**Summary of density and mean nearest-neighbour distance for crystals that contain calcium**

This memo collects calculated density and mean nearest-neighbour distance for 15 crystals that contain calcium. The calculations were run with r2SCAN+rVV10 in the unnamed plane-wave code. The mean atomic mass in the table is not a result of the calculations. It follows directly from the formula.

```
crystal                 density (g/cm³)  mean nearest-neighbour distance (Å)  mean atomic mass (u)
CaI2 (CdI2 type)                   4.05                               3.1294                  98.0
CaPd5 (P6/mmm)                     8.97                               2.7165                  95.4
Ca4Bi2O (I4/mmm)                   5.40                               2.6970                  84.9
Ca4Sb2O (I4/mmm)                   3.95                               2.6710                  60.0
Ca2TaBiO6 (P4/mmm)                 6.40                               2.2081                  56.6
CaZr2PbO6 (P4/mmm)                 6.22                               2.2219                  52.6
Ca3SnO (Pm-3m)                     3.83                               2.5979                  51.0
Sr2CaZn2Sb2O8 (I4/mmm)             5.58                               2.1134                  47.8
SrCaNCl (R3m)                      3.57                               2.6149                  44.3
Ba2CaTi3O9 (P-3m1)                 5.46                               2.1268                  40.2
Ca4TaNbAl2O12 (I4/mmm)             4.93                               2.0300                  34.0
SrCaTi2O6 (Pmm2)                   4.54                               2.0274                  31.9
Ca2ZrTiO6 (P4/mmm)                 4.16                               2.1196                  31.5
CaCrO4 (I4_1/amd)                  3.22                               1.7589                  26.0
CaB6 (Pm-3m)                       2.47                               1.8614                  15.0
```

The largest mean nearest-neighbour distance in the table belongs to CaI2 (3.1294 Å), and the smallest belongs to CaCrO4 (1.7589 Å). The mean atomic mass and the mean nearest-neighbour distance mostly move in the same direction. A crystal with a higher mean atomic mass usually also has a larger mean nearest-neighbour distance. Compare Ca2TaBiO6 and SrCaNCl: the mean atomic mass is higher for Ca2TaBiO6 (56.6 u as opposed to 44.3 u), yet the mean nearest-neighbour distance of Ca2TaBiO6 is smaller, at 2.2081 Å against 2.6149 Å.

It should be kept in mind that some of these crystals exist only on paper. Calculations like these cannot show whether they can be made.